Using CP2K at the PBE level, we obtain the minimum direct gap, ionisation energy and surface energy of 11 films that contain chlorine, listed in the table.

| crystal | crystal structure | film | minimum direct gap (eV) | ionisation energy (eV) | surface energy (J/m²) |
|---|---|---|---|---|---|
| CuCl(110) | zinc blende | 9.6 Å | 1.03 | 5.176 | -0.03 |
| Mg2PCl(11-20) | P3m1 | 5.9 Å | 1.04 | 5.206 | 0.71 |
| Cd2AsCl(11-20) | P3m1 | 6.7 Å | 1.04 | 5.262 | 0.15 |
| K2PdCl6(111) | Fm-3m | 11.5 Å | 1.30 | 6.861 | 0.07 |
| CuAgCl2(11-20) | P3m1 | 3.9 Å | 1.35 | 5.113 | 0.03 |
| BiSeCl(001) | Pnma | 7.8 Å | 1.86 | 6.132 | 0.08 |
| AgCl(001) | rock salt | 14.0 Å | 2.21 | 5.500 | 0.13 |
| Ag3BrCl2(100) | Immm | 4.0 Å | 2.59 | 6.020 | 0.09 |
| NaAgBrCl(11-20) | R3m | 4.1 Å | 3.15 | 6.657 | 0.18 |
| K5Br2Cl3(100) | C2/m | 13.3 Å | 3.77 | 6.179 | 0.30 |
| NaLiCl2O8(010) | Amm2 | 10.2 Å | 5.29 | 7.618 | 0.09 |

- The minimum direct gap is largest for NaLiCl2O8(010), at 5.29 eV, and smallest for CuCl(110), at 1.03 eV.
- The table shows a tendency for the ionisation energy to increase with the minimum direct gap.
- A case that does not fit is the comparison of Ag3BrCl2(100) (minimum direct gap 2.59 eV, ionisation energy 6.020 eV) with K2PdCl6(111) (minimum direct gap 1.30 eV, ionisation energy 6.861 eV), where the larger minimum direct gap is accompanied by a lower ionisation energy.
- Another exception concerns CuAgCl2(11-20) and Cd2AsCl(11-20). The minimum direct gap of CuAgCl2(11-20) reaches 1.35 eV, while that of Cd2AsCl(11-20) is 1.04 eV, but the ionisation energy of CuAgCl2(11-20) is lower at 5.113 eV compared with 5.262 eV for Cd2AsCl(11-20).